### Crystals of space group P4/nmm: band gap and mean nearest-neighbour distance

Calculations with optB88-vdW, performed in SIESTA 5.4.2, yield the band gap and mean nearest-neighbour distance of the 9 crystals of space group P4/nmm listed below. The column of mean atomic masses does not derive from the calculations. It follows from the composition given by the formula.

```
crystal	band gap (eV)	mean nearest-neighbour distance (Å)	mean atomic mass (u)
FeS	0.00	2.18	44.0
PtSi	0.00	2.46	111.6
CaClF	5.85	2.56	31.5
CuBr	1.14	2.56	71.7
BaO	3.44	2.61	76.7
BiIO	1.34	2.73	117.3
LiMgSb	0.00	2.85	51.0
NaMgGe	0.00	2.91	40.0
BaBrF	5.23	2.93	78.7
```

The largest mean nearest-neighbour distance in the table belongs to BaBrF, with 2.93 Å, and the smallest to FeS, with 2.18 Å. A relation between the mean nearest-neighbour distance and the band gap is not apparent from these data. A similar mean nearest-neighbour distance does not imply a similar band gap. For NaMgGe and BaBrF the mean nearest-neighbour distance is 2.91 Å and 2.93 Å, while the band gap is 0.00 eV and 5.23 eV.